Crystals of space group Pc that contain nitrogen, calculated formation energy, lattice parameter a, transverse speed of sound and longitudinal speed of sound

SevenNet 0.13.0 calculations with SevenNet-0 provided the formation energy, lattice parameter a, transverse speed of sound and longitudinal speed of sound of the 6 crystals of space group Pc that contain nitrogen in the table.

| crystal | formation energy (eV/atom) | a (Å) | transverse speed of sound (km/s) | longitudinal speed of sound (km/s) |
|---|---|---|---|---|
| HfCd2SiN4 | −0.65 | 5.5929 | 2.61 | 5.227 |
| Cd2SiGeN4 | −0.29 | 5.3927 | 3.34 | 6.327 |
| TaNbN2 | −0.98 | 4.1509 | 3.59 | 6.766 |
| Zn2SiGeN4 | −0.53 | 5.1484 | 4.14 | 7.467 |
| Mg2SiSnN4 | −0.80 | 5.3042 | 4.19 | 7.590 |
| Mg2SiGeN4 | −0.92 | 5.1329 | 4.72 | 8.491 |

The table shows a tendency for the lattice parameter a to rise with the formation energy. Cd2SiGeN4 and HfCd2SiN4 are one exception. Cd2SiGeN4 has the higher formation energy of the two, −0.29 eV/atom compared with −0.65 eV/atom, while its lattice parameter a, 5.3927 Å, is smaller than that of HfCd2SiN4, 5.5929 Å. The formation energy ranges from −0.98 eV/atom for TaNbN2 to −0.29 eV/atom for Cd2SiGeN4. The 3 crystals in the table that contain germanium differ in mean formation energy from the others: −0.58 eV/atom compared with −0.81 eV/atom.